Results for crystals of space group P-62m: formation energy, maximum zone-centre phonon frequency without LO shift and transverse speed of sound

For 8 crystals of space group P-62m, the formation energy, maximum zone-centre phonon frequency without LO shift and transverse speed of sound were calculated with PET-OMat-S. The calculations were performed with UPET 0.3.1, and the results are collected in the table.

| crystal | formation energy (eV/atom) | max. phonon at Γ, no LO shift (cm⁻¹) | transverse speed of sound (km/s) |
|---|---|---|---|
| Sc5GaN6 | -1.576 | 626.48 | 4.3 |
| TiNiSi | -0.791 | 420.13 | 3.9 |
| Ti3V3Si2Ge | -0.547 | 384.40 | 3.6 |
| Sc3Al3Ga2Ru | -0.649 | 351.61 | 3.5 |
| NbWSi | -0.417 | 462.86 | 3.2 |
| CrGaP | -0.055 | 368.57 | 2.6 |
| LaNiAg | -0.292 | 189.27 | 1.7 |
| Li6CoBi2 | -0.100 | 385.11 | 1.7 |

The formation energies and transverse speeds of sound in the table are broadly anticorrelated: crystals with a higher formation energy mostly show a lower transverse speed of sound. This trend is not followed by CrGaP and LaNiAg. For CrGaP, the formation energy is -0.055 eV/atom and the transverse speed of sound is 2.6 km/s, while for LaNiAg they are -0.292 eV/atom and 1.7 km/s. Thus the formation energy of CrGaP is higher, but its transverse speed of sound is higher.